**Computed values: band gap, electron affinity and mean nearest-neighbour distance of films with (010) faces that contain oxygen**

Below you will find 16 films with (010) faces that contain oxygen. Their band gap, electron affinity and mean nearest-neighbour distance were calculated with PBEsol, and Quantum ESPRESSO was the program used.

| crystal | crystal structure | film | band gap (eV) | electron affinity (eV) | mean nearest-neighbour distance (Å) |
|---|---|---|---|---|---|
| BaSr4O5(010) | Immm | 5.2 Å | 2.2 | 1.22 | 2.4158 |
| LaYO3(010) | C2/m | 3.8 Å | 2.9 | 1.46 | 2.1830 |
| YScO3(010) | P2_1/m | 7.5 Å | 3.4 | 1.50 | 2.0543 |
| Ba2TaBiO6(010) | C2/m | 6.0 Å | 3.0 | 2.37 | 2.1005 |
| Ca2SnO4(010) | Pbam | 9.7 Å | 2.7 | 2.48 | 2.1246 |
| Ti2N2O(010) | Cmc2_1 | 12.0 Å | 2.0 | 2.64 | 1.8181 |
| MgSnO2(010) | P2_1/m | 7.0 Å | 1.7 | 2.89 | 2.0226 |
| Li3Al2GaO6(010) | C2/m | 4.3 Å | 2.4 | 3.03 | 1.8621 |
| HfTiO4(010) | P2_1/m | 3.8 Å | 4.2 | 3.46 | 1.8547 |
| ZrHfO4(010) | Pc | 15.1 Å | 3.5 | 3.57 | 2.0605 |
| ZrTiPb2O6(010) | Amm2 | 4.0 Å | 1.3 | 3.67 | 1.9791 |
| TiO2(010) | Pnma | 5.6 Å | 3.5 | 4.35 | 1.8071 |
| SiGeO4(010) | Pc | 21.2 Å | 2.9 | 5.06 | 1.6532 |
| V2O5(010) | – | 12 Å, O at the surface | 1.2 | 5.44 | 1.6920 |
| Li2NbSbO6(010) | Amm2 | 10.0 Å | 1.4 | 6.19 | 1.8916 |
| GeSnO4(010) | Cmmm | 13.1 Å | 1.0 | 6.50 | 1.9320 |

A quick scan shows that the electron affinity ranges from 1.22 eV for BaSr4O5(010) up to 6.50 eV for GeSnO4(010). As a general pattern, the electron affinity tends to be smaller where the mean nearest-neighbour distance is larger. Some crystals may not follow it. Looking closely, ZrTiPb2O6(010) and Ti2N2O(010) do not fit the pattern. The mean nearest-neighbour distance is 1.9791 Å for ZrTiPb2O6(010) and 1.8181 Å for Ti2N2O(010), while the electron affinity is 3.67 eV for ZrTiPb2O6(010) and 2.64 eV for Ti2N2O(010), so the electron affinity of ZrTiPb2O6(010) is larger.